## How crystals that contain silver compare in band gaps

None of the numbers below were measured. The band gaps of these 9 crystals that contain silver were calculated with evGW0@PBEsol in VASP 6.6.1. The crystal structures were relaxed beforehand with r2SCAN, a different method from the one used for these values. The mean atomic mass is not a calculated result. It follows directly from each crystal's formula.

| crystal | structure | mean atomic mass (u) | band gap (eV) |
|---|---|---|---|
| Ag2BiSbO4 | C2 | 76 | 2.1 |
| Zn2AlAgSe4 | I-42m | 73 | 2.3 |
| Zn2AlAgSe3S | Cm | 67 | 2.5 |
| Zn2AlAgSe2S2 | Fmm2 | 61 | 2.7 |
| Zn2AlAgSeS3 | Cm | 55 | 2.9 |
| Zn2AlAgS4 | I-42m | 49 | 3.2 |
| AgSnBO4 | I-4 | 43 | 2.8 |
| AgGeBO4 | I-4 | 36 | 4.3 |
| AgSiBO4 | I-4 | 30 | 5.3 |

Look down the table and a trend appears: crystals whose mean atomic mass is higher usually have a band gap that is smaller. Not every crystal fits. Zn2AlAgSeS3 has a mean atomic mass of 55 u and AgSnBO4 one of 43 u, so the mean atomic mass of Zn2AlAgSeS3 is higher. Yet the band gap of Zn2AlAgSeS3 is larger: 2.9 eV against 2.8 eV. Swap one element for the next one down its group, and the band gap goes down every time: AgSiBO4 5.3 eV, AgGeBO4 4.3 eV, AgSnBO4 2.8 eV.